The minimum direct gap, maximum zone-centre phonon frequency without LO shift, density and minimum optical phonon frequency of 6 crystals of space group P4/mmm were computed with PBE+D3 in CP2K 2026.2. The table collects the results.

```
crystal     minimum direct gap (eV)  max. phonon at Γ, no LO shift (cm⁻¹)  density (g/cm³)  min. optical phonon at Γ (cm⁻¹)
K4HI3                         3.445                                   472            2.745                          -173.75
K2IBr                         3.263                                   138            3.193                            32.49
LiAgBrCl                      3.331                                   164            4.495                          -120.41
SrLi4Se2I2                    2.243                                   420            3.537                            18.37
CsPbIBr2                      1.358                                    83            4.609                            15.13
CaLi4Se2I2                    2.472                                   449            3.398                            33.14
```

The minimum direct gap ranges from 1.358 eV for CsPbIBr2 to 3.445 eV for K4HI3. There is a tendency for the minimum direct gap to decrease as the density increases. LiAgBrCl and CaLi4Se2I2 go against this tendency. The density of LiAgBrCl is higher (4.495 g/cm³ against 3.398 g/cm³), yet its minimum direct gap is larger (3.331 eV against 2.472 eV). The table lists imaginary frequencies as negative numbers. Where one appears, the structure is unstable as given. Some of these crystals exist only on paper. The calculations do not show whether all of them can be made.